The following data cover 10 crystals that contain nickel. For each, the table gives the formation energy and volume per atom, calculated with r2SCAN+rVV10 in the unnamed plane-wave code.

```
crystal         structure  formation energy (eV/atom)  volume per atom (Å³)
Al6Ni2PtRh3          P4mm                       -0.95                12.855
ScZnNi               Cmcm                       -0.49                15.091
Ni5AuSn6              R-3                       -0.22                17.667
Ni6Cu2PdSn3         P-3m1                       -0.15                13.071
VNi4Mo               Pmmn                       -0.14                11.456
NiPdB              P4/nbm                       -0.14                10.132
Ni7Cu4PdSn4          Pmmm                       -0.10                13.131
NiCu2Pb           Heusler                        0.30                14.223
Fe2Ni        antifluorite                        0.43                13.531
NiCu2            fluorite                        0.52                13.005
```

The volume per atom ranges from 10.132 Å³ for NiPdB to 17.667 Å³ for Ni5AuSn6. For these crystals the formation energy and the volume per atom appear unrelated, at least in any way that is clear from the table. A mean volume per atom of 12.111 Å³ is found for the 3 crystals that contain palladium, against 13.975 Å³ for all other crystals in the table.

Whether all of these crystals can be prepared is not something these calculations can answer. Some are known only from calculations.